Computed values for point defects in crystals that contain oxygen: maximum atomic spin moment and gap between filled and empty levels

I calculated the maximum atomic spin moment and gap between filled and empty levels of 16 point defects in crystals that contain oxygen with PBE+D3(BJ), using VASP 6.6.1, and put the results in the table below. The crystal structures come from a prior r2SCAN relaxation.

```
crystal     crystal structure                                      defect  max. spin moment of an atom (μB)  gap between filled and empty levels (eV)
Mg4ZnCdO6                  Pm  Mg vacancy (site 2 of 4), cell of 23 atoms                             0.310                                      0.00
Na3ClO                  Pm-3m                  Te-doped, cell of 40 atoms                             0.160                                      0.00
GeSnO4                     Pc                  Al-doped, cell of 24 atoms                             0.362                                      0.28
NaNO2                    Imm2           Na interstitial, cell of 33 atoms                             0.161                                      0.00
BPO4                      I-4                 B vacancy, cell of 47 atoms                             0.488                                      0.79
Li2PNO2                Cmc2_1                                       25% C                             0.362                                      1.22
SnO2                 I4_1/amd                   N-doped, cell of 30 atoms                             0.584                                      1.28
Li2GeO3                Cmc2_1                  Al-doped, cell of 36 atoms                             0.338                                      0.25
Ga2O3                    C2/m  Ga vacancy (4-fold site), cell of 29 atoms                             0.657                                      0.13
MgZn3Cd2O6                 Cm  Cd vacancy (site 1 of 2), cell of 35 atoms                             0.296                                      0.00
CsIO3                     R3m                   P-doped, cell of 45 atoms                             0.357                                      0.49
AlInO3               P6_3/mmc                   P-doped, cell of 30 atoms                             0.268                                      0.00
Mg2ZnO3                  P2/m                  Au-doped, cell of 48 atoms                             0.452                                      0.21
Al3InO6                    R3  Al vacancy (site 2 of 3), cell of 39 atoms                             0.423                                      0.00
MgSnO3                    R-3                  Li-doped, cell of 40 atoms                             0.110                                      0.00
AlGaO3                    R32                Al vacancy, cell of 39 atoms                             0.429                                      0.02
```

Crystals with a larger gap between filled and empty levels mostly have a larger maximum atomic spin moment as well, though not in every case. I'd point to Li2PNO2 with 25% C and the Ga vacancy in Ga2O3 as one exception. The gap between filled and empty levels is 1.22 eV for Li2PNO2 with 25% C and 0.13 eV for the Ga vacancy in Ga2O3, while the maximum atomic spin moment is 0.362 μB for Li2PNO2 with 25% C and 0.657 μB for the Ga vacancy in Ga2O3, so the maximum atomic spin moment of Li2PNO2 with 25% C is smaller despite its larger gap between filled and empty levels. The Ga vacancy in Ga2O3 has the largest maximum atomic spin moment in the table at 0.657 μB, and Li-doped MgSnO3 has the smallest maximum atomic spin moment at 0.110 μB.